For this numerical experiment the distance to the site's neighbours and substitution energy of 9 indium-doped crystals were calculated with PBE+D3(BJ), using the unnamed plane-wave code, and the results are collected in the following table.

```
crystal	crystal structure	defect	mean distance to neighbours (Å)	substitution energy (eV)
WMoS2O2	P-6m2	In-doped, −1% biaxial strain in the (0001) plane, cell of 24 atoms	2.1949	4.17
SiS2	Ibam	In-doped, cell of 48 atoms	2.4621	2.17
WS2	R3m	In-doped, cell of 48 atoms	2.5746	5.16
TaMoTeS3	P3m1	In-doped, cell of 24 atoms	2.5999	3.84
Pt3Se4S2	P-3m1	In-doped, cell of 36 atoms	2.6773	0.08
NbW3Te8	Pm	In-doped, cell of 48 atoms	2.9631	2.78
PtSnTe4	P2/m	In-doped, cell of 24 atoms	2.9656	-0.15
CdPbI4	R-3m	In-doped, cell of 24 atoms	3.1443	0.78
PbI2	P6_3mc	In-doped, cell of 24 atoms	3.1603	0.85
```

At the upper end of the substitution energy values stands In-doped WS2 with 5.16 eV, and at the lower end stands In-doped PtSnTe4 with −0.15 eV. The distance to the site's neighbours and the substitution energy broadly move in opposite directions, so that crystals whose distance to the site's neighbours is larger usually have a lower substitution energy. One pair that departs from this trend is In-doped TaMoTeS3 and In-doped SiS2. Although the distance to the site's neighbours of In-doped TaMoTeS3 is larger (2.5999 Å compared with 2.4621 Å), its substitution energy of 3.84 eV is higher than the 2.17 eV found for In-doped SiS2. With distance to the site's neighbours values of 2.9631 Å and 2.9656 Å, In-doped NbW3Te8 and In-doped PtSnTe4 are nearly equal in this respect, while their substitution energy values, 2.78 eV and −0.15 eV, are clearly apart. Splitting the table into the 3 crystals that contain tungsten and the rest, we obtain mean substitution energy values of 4.04 eV and 1.26 eV, respectively.

Each defect is taken as neutral, and its energy is counted for atoms exchanged with the pure elements.